# Calculated electron affinity, ionisation energy and minimum direct gap for single layers that contain sulfur

The electron affinity, ionisation energy and minimum direct gap tabulated here were calculated for 8 single layers that contain sulfur. The calculations used LDA and were run in PySCF. The geometries used here are not relaxed with the same method as the properties. They come from an earlier relaxation with PBEsol.

```
crystal    electron affinity (eV)  ionisation energy (eV)  minimum direct gap (eV)
SrBiS2F                       5.0                    5.66                      0.7
GeSnBi4S8                     5.4                    5.94                      0.9
NbReS4                        4.4                    5.89                      1.5
ZrHfS4                        5.7                    6.73                      1.0
ZnBi2S4                       5.3                    6.42                      1.4
BiSb3S6                       5.3                    5.89                      1.1
CdBi2S4                       5.6                    6.56                      1.5
PtS2                          4.5                    6.26                      1.9
```

On balance, a higher ionisation energy goes with a larger electron affinity in this set. PtS2 and BiSb3S6 illustrate an exception: the ionisation energy of PtS2 (6.26 eV) is higher than that of BiSb3S6 (5.89 eV), but the electron affinity of PtS2 (4.5 eV) is smaller than that of BiSb3S6 (5.3 eV). The largest electron affinity in the table belongs to ZrHfS4 (5.7 eV). The smallest electron affinity belongs to NbReS4 (4.4 eV).